### Calculated mean nearest-neighbour distance and density for crystals of space group P2/m

Below are 9 crystals of space group P2/m. Their mean nearest-neighbour distance and density come from PBE calculations carried out in Quantum ESPRESSO. The mean atomic mass is not a result of the calculations. It follows from the formula. PBE usually gives volumes slightly larger than measured, and so densities slightly too low.

| crystal | mean nearest-neighbour distance (Å) | density (g/cm³) | mean atomic mass (u) |
|---|---|---|---|
| SiGe3O8 | 1.8539 | 5.556 | 31.2 |
| MgZnSi2N4 | 1.9927 | 4.814 | 25.2 |
| CoIr2RuSi8 | 2.3687 | 7.189 | 64.1 |
| Co3Ni4Cu | 2.4799 | 8.959 | 59.4 |
| AlCu2Pt | 2.6054 | 10.738 | 87.3 |
| SrCaAl4Si4 | 2.6319 | 2.628 | 34.8 |
| AlAg5 | 2.8422 | 8.986 | 94.4 |
| GeSnPb2Cl8 | 2.9348 | 4.440 | 74.1 |
| Pb6SeS5 | 3.0061 | 7.451 | 123.5 |

Crystals with a higher mean atomic mass mostly have a larger mean nearest-neighbour distance as well. For CoIr2RuSi8 and SrCaAl4Si4, the mean atomic mass is 64.1 u and 34.8 u, and the mean nearest-neighbour distance is 2.3687 Å and 2.6319 Å. Here the crystal with the higher mean atomic mass has the smaller mean nearest-neighbour distance, against the tendency. Of all entries, Pb6SeS5 has the largest mean nearest-neighbour distance (3.0061 Å) and SiGe3O8 has the smallest (1.8539 Å).